The 10 films with (11-20) faces that contain phosphorus in the following table were each treated with LDA in GPAW 26.7.0, and the table shows the calculated minimum direct gap and electron affinity. The crystal structures had been relaxed with r2SCAN before these calculations were carried out.

| crystal | crystal structure | film | minimum direct gap (eV) | electron affinity (eV) |
|---|---|---|---|---|
| Ca2PI(11-20) | R-3m | 4.3 Å | 1.55 | 2.698 |
| Al2PN(11-20) | R3m | 8.7 Å | 0.89 | 4.437 |
| GaBP2(11-20) | R3m | 7.1 Å | 1.00 | 4.839 |
| Cd2PCl(11-20) | P3m1 | 8.6 Å | 0.74 | 4.801 |
| GaInP2(11-20) | R3m | 8.0 Å | 1.45 | 4.230 |
| AlP(11-20) | wurtzite | 15.4 Å | 1.82 | 4.029 |
| Al2AsP(11-20) | R3m | 7.9 Å | 1.54 | 4.480 |
| AlGa2AsP2(11-20) | P3m1 | 7.9 Å | 1.44 | 4.401 |
| GaAlP2(11-20) | P3m1 | 9.6 Å | 1.76 | 4.151 |
| AlGeP(11-20) | P3m1 | 3.9 Å | 1.16 | 4.223 |

Of the crystals in the table, AlP(11-20) has the largest minimum direct gap (1.82 eV) and Cd2PCl(11-20) the smallest minimum direct gap (0.74 eV). As the electron affinity becomes larger, the minimum direct gap mostly becomes smaller, with some exceptions. Al2AsP(11-20) and AlGeP(11-20) go against this tendency. The electron affinity is larger for Al2AsP(11-20) (4.480 eV) than for AlGeP(11-20) (4.223 eV), whereas the minimum direct gap of Al2AsP(11-20), 1.54 eV, is larger than that of AlGeP(11-20), 1.16 eV. With an electron affinity of 4.437 eV, Al2PN(11-20) is very close to AlGa2AsP2(11-20) (4.401 eV), but the minimum direct gap differs markedly between the two (0.89 eV against 1.44 eV).